## Worked example: minimum direct gap and volume per atom for crystals of space group C2

The minimum direct gap and volume per atom of 9 crystals of space group C2 are given below. These values come from calculations with PBE in SIESTA.

| crystal | minimum direct gap (eV) | volume per atom (Å³) |
|---|---|---|
| Si3SnO8 | 3.04 | 14.64 |
| Si2SnSe6 | 0.73 | 28.61 |
| Al2GaIn2As5 | 0.50 | 26.20 |
| Si2GeO6 | 4.41 | 12.96 |
| HfSi2O6 | 5.38 | 15.36 |
| Si2SnS6 | 1.32 | 24.25 |
| ScInSi2O7 | 3.41 | 12.15 |
| LaTa2AlS8 | 1.00 | 23.38 |
| Si2SnO6 | 3.16 | 14.02 |

- Of all the crystals, Si2SnSe6 has the largest volume per atom, with 28.61 Å³. At the other end stands ScInSi2O7, with 12.15 Å³.
- There is a general trend between the volume per atom and the minimum direct gap. It is not strict, but a larger volume per atom mostly means a smaller minimum direct gap.
- An exception to the trend: HfSi2O6 has a larger volume per atom than ScInSi2O7 (15.36 Å³ against 12.15 Å³), but a larger minimum direct gap (5.38 eV against 3.41 eV).